### Calculated mean nearest-neighbour distance, work function, band gap and surface energy of films with (11-20) faces that contain arsenic

The table below lists the mean nearest-neighbour distance, work function, band gap and surface energy of 7 films with (11-20) faces that contain arsenic, calculated with PBEsol in VASP.

| crystal | crystal structure | film | mean nearest-neighbour distance (Å) | work function (eV) | band gap (eV) | surface energy (J/m²) |
|---|---|---|---|---|---|---|
| AlInSbAs(11-20) | R3m | 7.8 Å | 2.65 | 4.004 | 0.0 | 0.4 |
| CoCuSbAs(11-20) | P3m1 | 7.6 Å | 2.36 | 4.690 | 0.0 | 0.9 |
| ZnGeAsP(11-20) | R3m | 5.9 Å | 2.32 | 5.235 | 0.0 | 0.7 |
| Cu2AsBr(11-20) | P3m1 | 3.5 Å | 2.26 | 4.925 | 0.0 | 0.3 |
| ZnPtAs2(11-20) | R3m | 8.0 Å | 2.49 | 4.650 | 0.0 | 0.2 |
| B5SbAs4(11-20) | R3m | 5.2 Å | 2.06 | 5.429 | 0.0 | 1.5 |
| NiAs(11-20) | NiAs type | 5.4 Å | 2.32 | 4.871 | 0.0 | 1.3 |

The largest mean nearest-neighbour distance in the table belongs to AlInSbAs(11-20), at 2.65 Å. The smallest belongs to B5SbAs4(11-20), at 2.06 Å. The mean nearest-neighbour distance and the work function tend to move in opposite directions: where the mean nearest-neighbour distance is larger, the work function is mostly smaller. Comparing ZnGeAsP(11-20) with Cu2AsBr(11-20) gives a counterexample. The mean nearest-neighbour distance is larger for ZnGeAsP(11-20) (2.32 Å against 2.26 Å), while the work function is larger (5.235 eV against 4.925 eV).